Calculations with r2SCAN in the unnamed code supply the volume per atom, minimum direct gap, maximum zone-centre phonon frequency without LO shift and formation energy of the 7 crystals that contain lead gathered in the following table.

```
crystal      structure  volume per atom (Å³)  minimum direct gap (eV)  max. phonon at Γ, no LO shift (cm⁻¹)  formation energy (eV/atom)
CsRbPb2Br6      Pmn2_1                  37.2                     3.36                                   150                     -1.5990
ZnPb2Se2S        I-4m2                  31.8                     1.16                                   236                     -0.5144
MgPb3Te2Se2        R3m                  29.9                     1.04                                   212                     -0.7138
NbInPb2O6         Amm2                  14.5                     3.38                                   744                     -1.9966
HfTiPb2O6         Pmm2                  13.6                     2.74                                   729                     -2.6448
HfTiPb2O6         P4mm                  13.6                     3.34                                   778                     -2.6517
TaAlPb2O6        Fm-3m                  12.1                     3.21                                   833                     -2.4306
```

In general, a larger volume per atom goes with a lower maximum zone-centre phonon frequency without LO shift, though not in every case. Against this tendency, ZnPb2Se2S has a larger volume per atom than MgPb3Te2Se2 (31.8 Å³ against 29.9 Å³) but a higher maximum zone-centre phonon frequency without LO shift (236 cm⁻¹ against 212 cm⁻¹). The 4 crystals that contain oxygen have a mean volume per atom of 13.4 Å³, the others one of 33.0 Å³. Across the table, the volume per atom is largest for CsRbPb2Br6 (37.2 Å³) and smallest for TaAlPb2O6 (12.1 Å³).

Not all of these crystals are necessarily makeable, and calculations of this kind do not settle the question. Some exist only on paper.